The table below gives the Poisson's ratio and band gap of 6 crystals of space group R-3m that contain nitrogen, as calculated with PBE in the unnamed plane-wave code.

<table>
<tr><th>crystal</th><th>Poisson's ratio</th><th>band gap (eV)</th></tr>
<tr><td>Y3In2N5</td><td>0.28</td><td>1.493</td></tr>
<tr><td>Sc4GaN5</td><td>0.25</td><td>0.404</td></tr>
<tr><td>HfGeN2</td><td>0.25</td><td>0.170</td></tr>
<tr><td>In2CN</td><td>0.28</td><td>0.000</td></tr>
<tr><td>Sc4InN5</td><td>0.23</td><td>0.503</td></tr>
<tr><td>Sc4AlN5</td><td>0.21</td><td>0.192</td></tr>
</table>

For the crystals listed, knowledge of the Poisson's ratio gives little indication of the band gap. The Poisson's ratio follows no uniform trend in the series Sc4AlN5 0.21, Sc4GaN5 0.25, Sc4InN5 0.23, in which a single element is replaced by the next one down its group.